## Band gap and density of crystals that contain sulfur: calculated values

Listed below are the band gap and density of 12 crystals that contain sulfur. All values were calculated at the LDA level, with Quantum ESPRESSO used throughout.

```
crystal,band gap (eV),density (g/cm³)
Ga2CdS4 (I-4),2.14,4.25
SrZrSO2 (P4/mmm),1.88,4.74
CuBS2 (I-42d),1.61,4.28
CdS (wurtzite),0.98,5.00
MoSeS (R3m),0.61,6.39
Y2Ti2S2O5 (I4/mmm),0.57,4.44
Ge2TeS (Cm),0.37,5.71
ZrMoS4 (P-6m2),0.00,4.65
WTeS (P-6m2),0.00,9.34
LaS (rock salt),0.00,5.92
PdS2 (Pa-3),0.00,5.78
MoTeS (P-3m1),0.00,6.94
```

- Where the band gap is larger, the density is mostly lower.
- A departure from this tendency is seen for MoSeS and ZrMoS4. Although the band gap of MoSeS (0.61 eV) is larger than that of ZrMoS4 (0.00 eV), its density is higher, at 6.39 g/cm³ against 4.65 g/cm³.
- A mean density of 7.33 g/cm³ is obtained for the 3 crystals that contain tellurium, compared with 5.05 g/cm³ for the rest.

Band gaps calculated with LDA are usually smaller than measured ones.